**Results for crystals with the rock-salt structure: Fermi velocity and density of states near the Fermi level**

For 13 crystals with the rock-salt structure, the Fermi velocity and density of states near the Fermi level were calculated with LDA in FLEUR and are given below. Geometries were taken from a prior relaxation with PBEsol.

| crystal | mean Fermi velocity (×10⁵ m/s) | DOS within 0.2 eV of the Fermi level (states/eV per atom) |
|---|---|---|
| ScBi | 6.351 | 0.20 |
| VO | 4.493 | 1.15 |
| AgF | 1.884 | 0.65 |
| VC | 4.730 | 0.55 |
| SnSb | 13.520 | 0.45 |
| YS | 9.169 | 0.43 |
| HgTe | 8.797 | 0.56 |
| NiO | 4.180 | 0.93 |
| LaTe | 6.300 | 0.70 |
| TiO | 5.860 | 0.60 |
| ZrS | 8.204 | 0.63 |
| SmO | 0.644 | 3.96 |
| SnAs | 14.850 | 0.32 |

SmO marks the upper end of the density of states near the Fermi level range with 3.96 states/eV per atom, and ScBi the lower end with 0.20 states/eV per atom. Across the table, the Fermi velocity largely falls as the density of states near the Fermi level rises. Compare SnSb and ScBi: density of states near the Fermi level 0.45 states/eV per atom and 0.20 states/eV per atom, Fermi velocity 13.520 ×10⁵ m/s and 6.351 ×10⁵ m/s. Despite the higher density of states near the Fermi level, SnSb has the higher Fermi velocity. Likewise, ZrS has a higher density of states near the Fermi level than VC (0.63 states/eV per atom vs. 0.55 states/eV per atom) but the higher Fermi velocity of the two (8.204 ×10⁵ m/s vs. 4.730 ×10⁵ m/s). The 4 crystals that contain oxygen have a mean density of states near the Fermi level of 1.66 states/eV per atom. For the others, the mean is 0.50 states/eV per atom.